This memo covers 11 crystals of three elements. For each, bulk modulus and Debye temperature were calculated with MACE-MPA-0, using MACE.

```
crystal,bulk modulus (GPa),elastic Debye temperature (K)
SiSnS4 (Fmm2),16,204.78
LiAu2N (P4/mmm),63,191.29
InCo4Ge3 (R3),139,367.67
AgAuRh2 (P2/m),165,285.72
YWO4 (Cmmm),169,443.10
Sc5In2N7 (R-3m),179,659.76
VGeO4 (Cmmm),197,586.52
HfVO4 (I4_1md),198,522.90
Ir3WO8 (Immm),258,406.52
ZrHfN2 (P4/nmm),264,510.22
CoRhRu (P3m1),266,508.64
```

Sorting by Debye temperature roughly sorts by bulk modulus too. A higher Debye temperature mostly means a higher bulk modulus. An exception: Sc5In2N7 has a higher Debye temperature than CoRhRu (659.76 K, 508.64 K), but a lower bulk modulus (179 GPa, 266 GPa). Compare also VGeO4 with Ir3WO8. The Debye temperature is higher for VGeO4 (586.52 K) than for Ir3WO8 (406.52 K). The bulk modulus does not follow. It is lower for VGeO4 (197 GPa) than for Ir3WO8 (258 GPa). CoRhRu has the highest bulk modulus in the table, at 266 GPa. SiSnS4 has the lowest, at 16 GPa.